### Change in volume per atom and distance to the site's neighbours computed for a set of point defects in crystals that contain calcium

We calculated change in volume per atom and distance to the site's neighbours for 12 point defects in crystals that contain calcium. All values come from MACE-MPA-0 calculations carried out in MACE.

```
crystal    crystal structure                                                                defect  change in volume (%)  mean distance to neighbours (Å)
SrCaAu4O8                I-4                                                              6.25% Cl                 3.450                            2.331
CaLaAlO4                I4mm                                            Zn-doped, cell of 35 atoms                 2.250                            1.999
CaSe               rock salt                                            As-doped, cell of 32 atoms                 1.650                            2.931
Ca3TeC                 Pm-3m                                            Br-doped, cell of 35 atoms                 0.961                            3.623
CaN2                  I4/mmm                                             C-doped, cell of 24 atoms                 0.736                            1.202
SrCa5                   C2/m                                            Ba-doped, cell of 36 atoms                 0.357                            4.013
CaRh2            cubic Laves                                            Pt-doped, cell of 24 atoms                 0.153                            2.709
CaF2                fluorite                                                                 5% Nb                −0.257                            2.330
SrCaO4                    C2                                            Yb-doped, cell of 54 atoms                −0.462                            2.411
CaPd5                 P6/mmm  Ti-doped, +1.6% biaxial strain in the (0001) plane, cell of 36 atoms                −0.594                            3.339
CaSnO3                   R-3                                                              12.5% Ga                −0.990                            2.071
CaRuPb2O6                R-3                                            Sn-doped, cell of 30 atoms                −1.099                            2.166
```

The distance to the site's neighbours ranges from 1.202 Å for C-doped CaN2 to 4.013 Å for Ba-doped SrCa5. Sorting the crystals by change in volume per atom does not bring any clear order into their distances to the site's neighbours.